## Formation energy, volume per atom and minimum direct gap in crystals that contain lead

This table gives formation energy, volume per atom and minimum direct gap for 17 crystals that contain lead, all values calculated with vdW-DF-cx in SIESTA.

| crystal | structure | formation energy (eV/atom) | volume per atom (Å³) | minimum direct gap (eV) |
|---|---|---|---|---|
| CsPbCl3 | cubic perovskite | -1.811 | 36.39 | 2.03 |
| CsPbI3 | cubic perovskite | -1.429 | 49.86 | 1.28 |
| TaPb2BiO6 | Pmm2 | -1.826 | 16.87 | 1.53 |
| Ba2TiPbO6 | P4/mmm | -2.664 | 14.33 | 0.88 |
| Ge2PbTe3 | Immm | -0.205 | 29.38 | 0.55 |
| ZnPbS2 | Cm | -0.663 | 23.53 | 1.78 |
| SrZr2PbO6 | P4/mmm | -3.132 | 14.29 | 3.05 |
| Ba2HfPbO6 | P4/mmm | -2.788 | 15.23 | 1.28 |
| CsPbF3 | Amm2 | -2.686 | 22.50 | 3.10 |
| PbZrO3 | cubic perovskite | -2.684 | 14.37 | 2.40 |
| HfPbO3 | P4mm | -2.766 | 14.20 | 2.54 |
| Ba2ZrPbO6 | P4/mmm | -2.764 | 15.39 | 1.43 |
| HfPbO3 | cubic perovskite | -2.756 | 14.07 | 2.43 |
| CsPbBr3 | cubic perovskite | -1.651 | 41.49 | 1.61 |
| ZrSnPb2O6 | I4mm | -2.189 | 14.30 | 2.61 |
| MgPbO2 | P4mm | -1.746 | 16.47 | 2.17 |
| SrTi2PbO6 | P4/mmm | -3.062 | 12.08 | 2.04 |

In most cases the volume per atom is larger where the formation energy is higher. Although the formation energy of ZrSnPb2O6 is higher than that of Ba2ZrPbO6 (-2.189 eV/atom against -2.764 eV/atom), its volume per atom is smaller (14.30 Å³ against 15.39 Å³).